Listed here are 16 crystals of the Cu3Au type and their shear modulus, lattice parameter a and elastic constant C44, each value calculated by UPET 0.3.1 with PET-OMat-S.

```
crystal,shear modulus (GPa),a (Å),C44 (GPa)
Co3Mo,120.0,3.58,157
YSn3,15.6,4.72,21
Al3Rh,50.5,3.87,50
ScPt3,82.0,4.00,107
ScIr3,106.0,3.95,143
ZnAu3,17.2,4.10,27
Ni3Pd,80.0,3.63,108
LaGa3,28.4,4.48,33
Mg3Sc,16.2,4.51,37
Ru3Ge,23.9,3.84,32
AgPt3,56.6,4.00,82
FeCu3,40.1,3.63,70
ScIn3,17.7,4.55,20
MnCo3,144.3,3.46,206
TaIr3,200.2,3.92,248
Pt3Sn,55.0,4.06,64
```

Crystals with a higher elastic constant C44 mostly have a higher shear modulus, with some exceptions. Mg3Sc and Ru3Ge go against this: Mg3Sc has the higher elastic constant C44 (37 GPa against 32 GPa) but the lower shear modulus (16.2 GPa against 23.9 GPa). The shear modulus of TaIr3, 200.2 GPa, is the highest in the table. That of YSn3, 15.6 GPa, is the lowest.